Band gaps of crystals of three elements

We calculated the band gaps of 15 crystals of three elements with PBE+D3 in GPAW. The table gives the values. Before these calculations, the structures were relaxed with r2SCAN+D3(BJ). No calculation was needed for the mean atomic mass, which followed from the formula.

```
crystal   structure  mean atomic mass (u)  band gap (eV)
Mg4I5Br3         Cm                  81.0          3.673
AlB3N4         Imm2                  14.4          2.350
GaTeCl         Pnnm                  77.6          2.268
BiSBr          Pnma                 107.0          1.946
MgSnO2         P4mm                  43.8          1.547
ZnSnO2         P4mm                  54.0          1.519
Ga2SeS       P6_3mc                  62.6          1.304
MgSn5O6          Cm                  59.5          0.711
ZnSn2O3        Cmm2                  58.5          0.661
B2PN          P-6m2                  16.7          0.423
CdSnO2         P4mm                  65.8          0.410
BiSbTe3        P2/m                 142.7          0.315
HgGeF6       P4/mmm                  48.4          0.000
HgPbF6       P4/mmm                  65.2          0.000
B3SbN4         Imm2                  26.3          0.000
```

The 3 crystals that contain magnesium had a mean band gap of 1.977 eV, against 0.933 eV for the remaining crystals. The values did not reveal any clear link between the mean atomic mass and the band gap.